### Crystals of space group C2/m that contain oxygen with their computed band gaps

Listed are 12 crystals of space group C2/m that contain oxygen together with their band gaps. The numbers come from calculations with WC, run in Quantum ESPRESSO 7.5. The crystal structures were relaxed beforehand with PBEsol, a different method from the one used for the values here. The mean atomic mass in the table is taken from the formula, not from the calculations.

```
crystal,mean atomic mass (u),band gap (eV)
AlRuBi2O6,64.2,0.0
Ba2LaNbO6,60.2,3.1
AlFeBi2O6,59.7,0.0
Ru3PbO8,53.2,0.0
In2Si2O7,36.2,2.8
TiNb2VO8,34.4,0.0
ZrTiO4,33.8,3.2
Y2Si2O7,31.5,4.9
LiNbO3,29.6,3.6
VPO5,23.1,1.7
Al2O3,20.4,4.5
Mg2P2O7,20.2,5.5
```

There is a general tendency for a larger band gap to go with a lower mean atomic mass. Do not expect it to hold for every pair. There are exceptions, Ba2LaNbO6 among them. Its band gap (3.1 eV) is larger than that of TiNb2VO8 (0.0 eV), while its mean atomic mass (60.2 u) is higher than that of TiNb2VO8 (34.4 u).